**Crystals that contain oxygen: minimum direct gap and mean nearest-neighbour distance**

I run LAK calculations in VASP for 11 crystals that contain oxygen, and the table shows the resulting minimum direct gap and mean nearest-neighbour distance. I include the mean atomic mass for comparison, but it comes straight from the formula, not from the calculations.

| crystal | structure | mean atomic mass (u) | minimum direct gap (eV) | mean nearest-neighbour distance (Å) |
|---|---|---|---|---|
| SiCO4 | F-43m | 17.3 | 5.644 | 1.403 |
| BeO | rock salt | 12.5 | 9.911 | 1.818 |
| Cu2WSnO6 | R-3 | 52.6 | 0.780 | 1.979 |
| ZrAl2PbO6 | R32 | 44.8 | 3.204 | 1.987 |
| NaCoO2 | R-3m | 28.5 | 2.224 | 2.049 |
| K2GePbO4 | C2 | 52.8 | 3.450 | 2.094 |
| BaSrTi2O6 | P4/mmm | 41.7 | 2.560 | 2.147 |
| LaHfNO2 | Pmma | 72.7 | 1.800 | 2.167 |
| SrZrO3 | Amm2 | 45.4 | 4.438 | 2.184 |
| ZrSnPb2O6 | P4/mmm | 72.0 | 3.115 | 2.235 |
| ZrHfSn2O6 | P4/mmm | 60.3 | 2.326 | 2.246 |

Of all the crystals here, ZrHfSn2O6 comes out with the largest mean nearest-neighbour distance (2.246 Å), while SiCO4 has the smallest (1.403 Å). Crystals with a larger mean nearest-neighbour distance mostly have a higher mean atomic mass as well, though not without exception.

Against this tendency, BaSrTi2O6 has a larger mean nearest-neighbour distance than Cu2WSnO6 (2.147 Å against 1.979 Å) and yet a lower mean atomic mass (41.7 u against 52.6 u). Another exception comes from SrZrO3 and K2GePbO4. The mean nearest-neighbour distance of SrZrO3 is larger, at 2.184 Å compared with 2.094 Å for K2GePbO4, but SrZrO3 still shows a mean atomic mass of 45.4 u, which is lower than the 52.8 u of K2GePbO4. Nearly the same mean nearest-neighbour distance, 2.147 Å for BaSrTi2O6 and 2.167 Å for LaHfNO2, comes here with clearly different values of mean atomic mass: 41.7 u and 72.7 u. Whether all of these crystals can be made is not something these calculations show, and some exist only on paper.